## Copper-doped crystals compared by distance to the site's neighbours and substitution energy

For 12 copper-doped crystals, the table gives the distance to the site's neighbours and substitution energy that PBEsol calculations in the unnamed code yield.

```
crystal     crystal structure                                                             defect  mean distance to neighbours (Å)  substitution energy (eV)
LaAlO3                   R-3c                                         Cu-doped, cell of 70 atoms                             1.96                      7.40
MgHgS2                     Cm                                         Cu-doped, cell of 32 atoms                             2.28                      3.04
LiCo2O4                  Imma                                         Cu-doped, cell of 28 atoms                             1.98                      2.11
CrB                      Cmcm                                         Cu-doped, cell of 24 atoms                             2.19                      1.97
V3Pt                    Pm-3n                                         Cu-doped, cell of 32 atoms                             2.62                      1.90
ThGaIr                  P-62m                                         Cu-doped, cell of 27 atoms                             2.92                      1.39
NiB                      Cmcm                                         Cu-doped, cell of 24 atoms                             2.19                      1.36
Co2NiIrSi4                 Pm                                         Cu-doped, cell of 32 atoms                             2.41                      1.18
NiMoP                   P-62m                                         Cu-doped, cell of 27 atoms                             2.57                      1.11
MnFe2NiB2                Fmm2                                         Cu-doped, cell of 36 atoms                             2.48                      0.96
Pt5Rh                  P4/mmm                                         Cu-doped, cell of 54 atoms                             2.71                     -0.20
Li4TiNb3                 R-3m  Cu-doped, −1% biaxial strain in the (111) plane, cell of 32 atoms                             2.68                     -1.14
```

The distance to the site's neighbours and the substitution energy tend to move in opposite directions: a larger distance to the site's neighbours usually comes with a lower substitution energy. Cu-doped ThGaIr runs against this tendency: its distance to the site's neighbours is larger than that of Cu-doped MnFe2NiB2 (2.92 Å against 2.48 Å), yet its substitution energy is higher (1.39 eV against 0.96 eV).

The defects are neutral, and their energies refer to atoms exchanged with the pure elements.